### Sheets that contain tellurium, calculated ionisation energy, electron affinity, interlayer binding energy and band gap

Calculated values of ionisation energy, electron affinity, interlayer binding energy and band gap for 9 sheets that contain tellurium follow. Method: PBE+D3(BJ). Program: GPAW.

```
crystal                          form  ionisation energy (eV)  electron affinity (eV)  binding energy of the two layers (J/m²)  band gap (eV)
MoTe2         turned 180°, Te over Te                   4.846                     3.8                                     0.36          1.059
GaTe             parallel, Te over Te                   5.054                     3.9                                     0.18          1.125
InTe       parallel, Te over a hollow                   4.990                     4.0                                     0.30          1.024
MnBi2Te4      turned 180°, Te over Te                   4.528                     4.1                                     0.24          0.467
Sb2Te3           parallel, Te over Sb                   4.651                     4.2                                     0.39          0.457
Bi2Te3           parallel, Te over Te                   5.096                     4.3                                     0.23          0.788
BiSbTeSe2        parallel, Se over Sb                   5.325                     4.6                                     0.34          0.689
Bi2TeSe2         parallel, Se over Bi                   5.525                     4.7                                     0.34          0.828
Y2Te2Se           parallel, Te over Y                   5.655                     5.0                                     0.33          0.664
```

A larger electron affinity tends to go with a higher ionisation energy. Sb2Te3 is an exception: its electron affinity is larger than that of GaTe (4.2 eV against 3.9 eV), yet its ionisation energy is lower (4.651 eV against 5.054 eV).

Another exception concerns MnBi2Te4, whose electron affinity of 4.1 eV is larger than the 3.8 eV of MoTe2, but whose ionisation energy of 4.528 eV is lower than the 4.846 eV of MoTe2. Y2Te2Se has the largest electron affinity in the table (5.0 eV), MoTe2 the smallest electron affinity (3.8 eV). Mean electron affinity: 4.8 eV for the 3 crystals that contain selenium, 4.0 eV for the rest.